**Calculated density and mean nearest-neighbour distance for crystals that contain arsenic**

For 9 crystals that contain arsenic the calculated density and mean nearest-neighbour distance are given below. The calculations used PBEsol and were run in Quantum ESPRESSO. The mean atomic masses were worked out from the formulas alone.

| crystal | structure | mean atomic mass (u) | density (g/cm³) | mean nearest-neighbour distance (Å) |
|---|---|---|---|---|
| Cd2AsBr | R3m | 95 | 5.2 | 2.62 |
| Tl2Pt10AsP | Pmmm | 176 | 18.2 | 2.55 |
| MgZn2AsP | P3m1 | 52 | 4.9 | 2.51 |
| La3ScAs4 | Pm-3m | 95 | 5.9 | 2.99 |
| Cd2AsI | R3m | 107 | 5.4 | 2.66 |
| AlIn4As5 | I-4m2 | 86 | 5.3 | 2.59 |
| AlGa2BAs2N2 | Pm | 44 | 5.1 | 1.89 |
| GeSnAs2 | I-42d | 85 | 5.9 | 2.56 |
| Li2Zn2AsP | P-4m2 | 42 | 4.3 | 2.48 |

There is a tendency for mean atomic mass and mean nearest-neighbour distance to go up together, with some exceptions. The tendency does not hold for Tl2Pt10AsP and Cd2AsBr. Although Tl2Pt10AsP has the higher mean atomic mass, 176 u compared with 95 u, its mean nearest-neighbour distance of 2.55 Å is smaller than the 2.62 Å of Cd2AsBr. The largest mean nearest-neighbour distance in the table belongs to La3ScAs4 (2.99 Å), the smallest to AlGa2BAs2N2 (1.89 Å).